For 9 crystals that contain sulfur, the minimum direct gaps were calculated with Quantum ESPRESSO at the PBE+D3(BJ) level. The results are given in the table. The geometries used were obtained from a preceding relaxation with r2SCAN. The column for the mean atomic mass is given by the formula and does not depend on the calculations.

```
crystal	mean atomic mass (u)	minimum direct gap (eV)
ZnCS3 (R-3c)	35	1.086
ZnCd2HgS4 (P3m1)	77	0.636
CdHgS2 (Pmn2_1)	94	0.235
NaHSO4 (P2_1/c)	17	5.929
ZnS (P4_2/mnm)	49	2.304
Zn2CdHgS4 (Cm)	72	0.842
Mg3Zn3Se5S (Cm)	58	1.730
MgHg3S4 (Pm)	94	0.246
Ag3Bi2SbS6 (P-3m1)	88	0.769
```

Crystals with a larger minimum direct gap tend to have a lower mean atomic mass. Not every pair fits. For ZnS the minimum direct gap is 2.304 eV and the mean atomic mass is 49 u. For ZnCS3 they are 1.086 eV and 35 u. The mean atomic mass of ZnS is higher, although its minimum direct gap is larger. The minimum direct gap ranges from 0.235 eV for CdHgS2 to 5.929 eV for NaHSO4.